**Crystals of three elements: calculated effective hole mass and band gap**

For 8 crystals of three elements, the effective hole mass and band gap were calculated with PBEsol using GPAW, and the values are given below. Prior to these calculations, all structures were relaxed with rev-vdW-DF2. The mean atomic mass is included for reference and follows from the formula rather than from the calculations.

| crystal | structure | hole mass (mₑ) | band gap (eV) | mean atomic mass (u) |
|---|---|---|---|---|
| In2PI | P-6m2 | 0.67 | 0.3 | 96.88 |
| Sc4GeTe7 | P-3m1 | 0.34 | 0.4 | 95.47 |
| W4Te7Se | P3m1 | 1.34 | 0.6 | 142.29 |
| MoTeSe | Pmmn | 1.43 | 0.8 | 100.84 |
| Ge2SeS | Pmn2_1 | 0.30 | 0.7 | 64.07 |
| MgPbO2 | P4/nmm | 1.03 | 1.8 | 65.88 |
| Al2PCl | P3m1 | 1.47 | 0.5 | 30.10 |
| GaSBr | Pmmn | 0.66 | 1.4 | 60.56 |

No consistent trend of the band gap with the mean atomic mass could be identified in the table. The smallest band gap was calculated for In2PI and the largest for MgPbO2, with values of 0.3 eV and 1.8 eV respectively.